Listed below are the formation energy and density of 15 crystals that contain vanadium, as calculated with optB88-vdW using SIESTA 5.4.2. The column for the mean atomic mass contains no calculated results, since this quantity is determined by the formula.

```
crystal	structure	formation energy (eV/atom)	density (g/cm³)	mean atomic mass (u)
ZrV2	cubic Laves	0.0329	6.5	64.4
VAlO4	P6_3mc	-2.7969	1.8	23.7
ZrVTe2S2	P-6m2	-0.7954	5.5	76.9
VAl2SbO8	P3m1	-2.2272	2.1	29.6
TiNbV2O8	Immm	-2.9304	4.8	30.9
ScVO4	I4_1/amd	-3.2434	3.7	26.6
NbVSi2	Pmmm	-0.2006	5.6	50.0
VCu3Se4	P-43m	-0.3919	5.3	69.7
HfV2	cubic Laves	0.0280	9.5	93.5
ZrTi2VSi4	Cmmm	-0.4100	4.7	43.8
TaV2	cubic Laves	-0.0991	10.4	94.3
VIr3	P6_3/mmc	-0.5145	18.4	156.9
MgV2ZnF10	C2	-3.1283	3.6	27.3
V2CdO6	C2/m	-2.5302	4.8	34.5
TaVCdO6	Cm	-2.7048	6.4	48.9
```

The density is highest for VIr3 (18.4 g/cm³) and lowest for VAlO4 (1.8 g/cm³). Where the mean atomic mass is higher, the density is mostly higher too.

This trend is not followed by VCu3Se4 and TaVCdO6. For VCu3Se4, the mean atomic mass is 69.7 u and the density is 5.3 g/cm³, while for TaVCdO6 they are 48.9 u and 6.4 g/cm³. Thus the mean atomic mass of VCu3Se4 is higher, but its density is lower. The lower density of VCu3Se4 compared with TaVCdO6, despite its heavier atoms, is explained by its larger volume per atom, 22.0 Å³ against 12.7 Å³. ZrVTe2S2 and ZrV2 constitute a further exception. The mean atomic mass of ZrVTe2S2 (76.9 u) is higher than that of ZrV2 (64.4 u), but its density (5.5 g/cm³) is lower than that of ZrV2 (6.5 g/cm³). More room is taken up per atom in ZrVTe2S2 than in ZrV2, at 23.1 Å³ and 16.6 Å³ respectively. For this reason ZrVTe2S2 is the less dense of the two, although its atoms are heavier. A mean density of 3.9 g/cm³ is obtained for the 6 crystals that contain oxygen, compared with 7.7 g/cm³ for the rest.